Worked example with point defects in crystals that contain indium: outward shift of the neighbours and maximum shift of a host atom

Below you will find 12 point defects in crystals that contain indium. Their outward shift of the neighbours and maximum shift of a host atom were calculated with MACE-MPA-0, and MACE was the program used.

| crystal | crystal structure | defect | mean outward shift of neighbours (Å) | max. shift of a host atom (Å) |
|---|---|---|---|---|
| In2SeS | – | S-on-Se antisite, sheet, cell of 36 atoms | 0.0 | 0.04 |
| AlGa2InO6 | Cm | Al-on-Ga antisite (4-fold site), cell of 30 atoms | -0.1 | 0.09 |
| Sc3InN4 | I4/mmm | In vacancy, cell of 31 atoms | 0.1 | 0.09 |
| Al2InSb3 | P3m1 | In-on-Sb antisite (next to 3 Al and 1 In), cell of 24 atoms | 0.0 | 0.09 |
| Al3InAs4 | P-4m2 | Al-on-As antisite (next to 2 Al and 2 In), cell of 32 atoms | 0.0 | 0.10 |
| Y2ScInN4 | I4/mmm | In vacancy, cell of 31 atoms | 0.1 | 0.14 |
| ScInN2 | C2/m | Sc vacancy (site 1 of 2), cell of 23 atoms | 0.1 | 0.17 |
| Ga5InN6 | Cm | Ga vacancy (site 4 of 5), cell of 23 atoms | 0.1 | 0.19 |
| GaInO3 | R-3 | Ga vacancy, cell of 39 atoms | 0.2 | 0.20 |
| ScGaIn2O6 | R3 | In vacancy (site 2 of 2), cell of 39 atoms | 0.2 | 0.21 |
| AlIn5P6 | P-4m2 | In-on-P antisite (site 3 of 3), cell of 24 atoms | 0.2 | 0.25 |
| Al2Ga3InN6 | Pm | Ga vacancy (site 1 of 3), cell of 23 atoms | 0.2 | 0.46 |

As a general pattern, the maximum shift of a host atom tends to be larger where the outward shift of the neighbours is larger. Some crystals may not follow it. Not every pair follows it. Compare the S-on-Se antisite in In2SeS and the Al-on-Ga antisite in AlGa2InO6: the outward shift of the neighbours of the S-on-Se antisite in In2SeS is 0.0 Å, that of the Al-on-Ga antisite in AlGa2InO6 is -0.1 Å, but for the maximum shift of a host atom we find 0.04 Å for the S-on-Se antisite in In2SeS and 0.09 Å for the Al-on-Ga antisite in AlGa2InO6, so the maximum shift of a host atom of the S-on-Se antisite in In2SeS is smaller.